Crystals of space group R-3m: calculated mean nearest-neighbour distance and elastic constant C11

The table below lists the mean nearest-neighbour distance and elastic constant C11 of 15 crystals of space group R-3m, calculated with PBEsol in VASP 6.6.1. The mean atomic mass is not a calculated quantity but follows directly from the chemical formula.

| crystal | mean nearest-neighbour distance (Å) | mean atomic mass (u) | C11 (GPa) |
|---|---|---|---|
| Bi4S3 | 2.869 | 133.16 | 80.9 |
| AgBiTe2 | 2.998 | 143.01 | 86.7 |
| CaPbSe2 | 2.979 | 101.31 | 88.1 |
| NaInF4 | 2.180 | 35.63 | 118.0 |
| InSbTe2 | 3.115 | 122.94 | 73.1 |
| Cd | 3.007 | 112.41 | 57.2 |
| Sn2TeS | 2.954 | 99.27 | 94.3 |
| RbYS2 | 2.877 | 59.62 | 90.2 |
| Cs2MgS2O6 | 1.872 | 40.93 | 114.2 |
| Bi4Te2Se | 3.059 | 167.16 | 79.2 |
| Ni2PtSi4 | 2.338 | 60.69 | 255.1 |
| Sc2AsO | 2.405 | 45.21 | 186.0 |
| HgPbO2 | 2.122 | 109.95 | 64.1 |
| In2O3 | 1.947 | 55.53 | 159.7 |
| YSc2AlN4 | 2.217 | 32.73 | 383.3 |

The elastic constant C11 ranges from 57.2 GPa for Cd to 383.3 GPa for YSc2AlN4. The data indicate an inverse tendency: where the mean atomic mass is higher, the elastic constant C11 is mostly lower.

An exception is AgBiTe2: its mean atomic mass (143.01 u) is higher than that of HgPbO2 (109.95 u), yet its elastic constant C11 (86.7 GPa) is higher than that of HgPbO2 (64.1 GPa). A further exception is found for Ni2PtSi4 and Cs2MgS2O6. Although Ni2PtSi4 has the higher mean atomic mass (60.69 u against 40.93 u), its elastic constant C11 is higher than that of Cs2MgS2O6 (255.1 GPa against 114.2 GPa). Comparable values of the mean atomic mass (59.62 u for RbYS2, 60.69 u for Ni2PtSi4) are accompanied by distinctly different values of the elastic constant C11 (90.2 GPa and 255.1 GPa).